The table lists the electron affinity, ionisation energy and minimum direct gap of 9 films that contain indium, as calculated with WC in PySCF 2.15.1. Prior to these calculations, all structures were relaxed using PBE.

```
crystal            crystal structure                     film  electron affinity (eV)  ionisation energy (eV)  minimum direct gap (eV)
In2S3(10-11)                    R-3c                   11.0 Å                     5.5                    6.25                    0.799
AlInSbP(11-20)                  P3m1                    6.4 Å                     4.7                    5.00                    0.670
InBP2(11-20)                    P3m1                    3.7 Å                     4.5                    5.33                    0.867
InAs(110)                zinc blende                   10.9 Å                     4.3                    4.87                    0.536
AlInP2(11-20)                    R3m                    8.1 Å                     4.2                    5.72                    1.755
InSb(10-10)                 wurtzite                   12.1 Å                     4.0                    4.50                    0.474
InP(11-20)                  wurtzite                    8.4 Å                     4.0                    5.42                    1.429
In3SbP2(110)                       –  13 Å, Sb at the surface                     4.0                    4.29                    0.319
Al2In2SbP3(11-20)                  –   8 Å, Sb at the surface                     3.8                    5.12                    1.382
```

The ionisation energy is mostly higher where the minimum direct gap is larger. This tendency is not followed by InP(11-20) and In2S3(10-11). Although InP(11-20) has the larger minimum direct gap (1.429 eV against 0.799 eV), its ionisation energy is lower (5.42 eV against 6.25 eV). Averaged over the 3 crystals that contain aluminium, the minimum direct gap is 1.269 eV. For the other crystals the average is 0.737 eV. Of all entries, the minimum direct gap is largest for AlInP2(11-20) (1.755 eV) and smallest for In3SbP2(110) (0.319 eV).